**Table of Debye temperature, estimated Vickers hardness and volume per atom for crystals that contain aluminium**

This table gives the Debye temperature, estimated Vickers hardness and volume per atom of 10 crystals that contain aluminium. The values come from PET-OMat-S calculations run in UPET 0.3.1.

```
crystal               elastic Debye temperature (K)  estimated Vickers hardness (GPa)  volume per atom (Å³)
Al2InAsP2 (P3m1)                             373.94                                 6                23.476
AlGaAsP (I2_12_12_1)                         397.41                                 7                22.211
AlIn4Sb4As (Imm2)                            206.12                                 3                33.760
Al2In3As4P (Cm)                              290.72                                 5                26.324
Al3As2P (Cm)                                 420.57                                 6                22.607
Al2GaIn5Sb2P6 (Fmm2)                         288.92                                 5                26.326
Al3PN2 (Imm2)                                743.48                                12                13.329
AlGa3SbAs2P (Cm)                             325.12                                 6                24.500
Al5Sb2P3 (R3m)                               373.06                                 5                24.296
Al2InSbAs2 (Imm2)                            277.85                                 4                27.501
```

In most cases, the crystal with the higher Debye temperature has the smaller volume per atom. Some pairs break this pattern. Al3As2P and AlGaAsP go against this tendency. Al3As2P has the higher Debye temperature of the two (420.57 K against 397.41 K). Yet its volume per atom is larger (22.607 Å³ against 22.211 Å³). The highest Debye temperature in the table belongs to Al3PN2, at 743.48 K. The lowest belongs to AlIn4Sb4As, at 206.12 K. Whether all of these crystals can be produced is not settled by these calculations. Some are known only as computed structures.